# Computed elastic constant C33, mean nearest-neighbour distance and elastic constant C12 across crystals of space group P-3m1

The table below lists the elastic constant C33, mean nearest-neighbour distance and elastic constant C12 of 8 crystals of space group P-3m1, calculated with PBE in VASP 6.6.1.

```
crystal    C33 (GPa)  mean nearest-neighbour distance (Å)  C12 (GPa)
Sn3TeSe2       68.10                               3.0603      22.44
NaAu3Se2       17.32                               2.6754      20.80
Si2Ge         171.78                               2.3861      41.29
Gd2O3         160.08                               2.3255     133.89
Cs2SnF6        24.69                               2.2826      15.27
ScGa2InO6     252.98                               2.0046     134.22
AlGa2InO6     284.54                               1.9845     173.50
ScAlCu2O4     434.48                               1.9048      74.91
```

Elastic constant C33 and mean nearest-neighbour distance tend to move in opposite directions here, with some exceptions. One exception: Si2Ge has the higher elastic constant C33 (171.78 GPa against 24.69 GPa for Cs2SnF6), yet its mean nearest-neighbour distance (2.3861 Å) is larger than that of Cs2SnF6 (2.2826 Å). The largest mean nearest-neighbour distance in the table belongs to Sn3TeSe2 (3.0603 Å), the smallest to ScAlCu2O4 (1.9048 Å).